# Band gaps across a set of crystals that contain yttrium

For 13 crystals that contain yttrium, we calculated the band gaps with PBEsol, running SIESTA. Here is what came out. For the geometry, we relied on structures relaxed earlier with LDA. The mean atomic mass is given by the formula of each crystal and is not an output of the calculations.

| crystal | band gap (eV) | mean atomic mass (u) |
|---|---|---|
| YV2CoH6 (Amm2) | 0.000 | 25.58 |
| YFe2CoH6 (Amm2) | 0.000 | 26.56 |
| YScSi2O7 (C2) | 4.793 | 27.46 |
| LaYSi2O7 (C2) | 4.839 | 36.00 |
| LaYSc2O6 (P-3m1) | 3.251 | 41.37 |
| LaYTi2O6 (P-3m1) | 0.000 | 41.95 |
| Y2ScInN4 (R-3m) | 0.698 | 49.20 |
| Y6ScInN8 (C2/m) | 0.382 | 50.33 |
| La2YScO6 (P4/mmm) | 1.752 | 50.77 |
| LaYO3 (Pnma) | 4.434 | 55.16 |
| YTaO4 (P2/c) | 4.015 | 55.64 |
| Y2GaP3 (P-6m2) | 0.000 | 56.74 |
| Lu2YGaO6 (P-6m2) | 3.021 | 60.46 |

As far as this table goes, the mean atomic mass and the band gap look unrelated. For the 8 crystals that contain oxygen, the band gap comes to 3.263 eV on average, against 0.216 eV for the remaining ones. As usual for PBEsol, the band gaps here are likely smaller than what is measured.